This table gives the maximum shift of a host atom and gap between filled and empty levels of 10 point defects in crystals that contain sulfur. The figures were calculated, using r2SCAN within VASP 6.6.1.

```json
[
  {"crystal": "LiHS", "crystal structure": "Pmc2_1", "defect": "S vacancy (site 1 of 2), cell of 23 atoms", "max. shift of a host atom (Å)": 1.459, "gap between filled and empty levels (eV)": 4.35},
  {"crystal": "Cd4Hg2SeS5", "crystal structure": "P3m1", "defect": "H interstitial, cell of 37 atoms", "max. shift of a host atom (Å)": 0.812, "gap between filled and empty levels (eV)": 0.00},
  {"crystal": "ZnAl2S4", "crystal structure": "spinel", "defect": "O interstitial, cell of 29 atoms", "max. shift of a host atom (Å)": 0.702, "gap between filled and empty levels (eV)": 2.30},
  {"crystal": "CdHgSeS", "crystal structure": "P3m1", "defect": "Li interstitial, cell of 37 atoms", "max. shift of a host atom (Å)": 0.270, "gap between filled and empty levels (eV)": 0.00},
  {"crystal": "ZnCd3S4", "crystal structure": "Cm", "defect": "Zn-on-Cd antisite (site 1 of 3), cell of 32 atoms", "max. shift of a host atom (Å)": 0.190, "gap between filled and empty levels (eV)": 1.75},
  {"crystal": "CrCuS2", "crystal structure": "R3m", "defect": "Cu-on-Cr antisite, cell of 28 atoms", "max. shift of a host atom (Å)": 0.168, "gap between filled and empty levels (eV)": 0.00},
  {"crystal": "Zr2Sn2Se3S5", "crystal structure": "Cm", "defect": "Se-on-Sn antisite (next to 4 S and 2 Se), cell of 24 atoms", "max. shift of a host atom (Å)": 0.138, "gap between filled and empty levels (eV)": 0.34},
  {"crystal": "FeS2", "crystal structure": "Pa-3", "defect": "Fe vacancy, cell of 23 atoms", "max. shift of a host atom (Å)": 0.074, "gap between filled and empty levels (eV)": 0.00},
  {"crystal": "Pb4Se3S", "crystal structure": "P4/mmm", "defect": "Se-on-S antisite, cell of 32 atoms", "max. shift of a host atom (Å)": 0.061, "gap between filled and empty levels (eV)": 0.59},
  {"crystal": "Pb6SeS5", "crystal structure": "P2/m", "defect": "Se-on-S antisite (site 3 of 3), cell of 24 atoms", "max. shift of a host atom (Å)": 0.052, "gap between filled and empty levels (eV)": 0.64}
]
```

Across the table, the gap between filled and empty levels does not follow the maximum shift of a host atom in any clear way. The mean gap between filled and empty levels is 0.31 eV among the 5 crystals that contain selenium and 1.68 eV among those that do not.